### Films that contain bismuth: work function and mean nearest-neighbour distance

This table covers 10 films that contain bismuth. For each crystal it gives the work function and mean nearest-neighbour distance. The values come from calculations with PBEsol, run in GPAW.

```
crystal,crystal structure,film,work function (eV),mean nearest-neighbour distance (Å)
Al2BiAs(11-20),R3m,6.4 Å,4.78,2.532
Al3BiAs2(100),I-4m2,6.2 Å,4.60,2.508
NiBi(10-10),NiAs type,3.6 Å,4.59,2.608
PbBi2(001),–,"7 Å, Bi at the surface",4.50,3.428
InBi(001),P4/nmm,14.6 Å,4.37,3.067
PtBi2(001),Pa-3,6.7 Å,4.25,2.684
LuBi(001),rock salt,9.2 Å,3.92,3.011
Sr2Bi3P3(111),–,"12 Å, P at the surface",3.75,2.908
CaBi2(001),Cmcm,9.1 Å,3.60,3.114
Ce2BiO2(101),I4/mmm,3.8 Å,2.37,2.382
```

In this table, the work function and the mean nearest-neighbour distance show no clear relation. No crystal in the table has a mean nearest-neighbour distance above that of PbBi2(001), which is 3.428 Å. None has a mean nearest-neighbour distance below that of Ce2BiO2(101), which is 2.382 Å. NiBi(10-10) and PbBi2(001) have nearly the same work function, 4.59 eV and 4.50 eV. Their mean nearest-neighbour distance differs clearly, with 2.608 Å against 3.428 Å.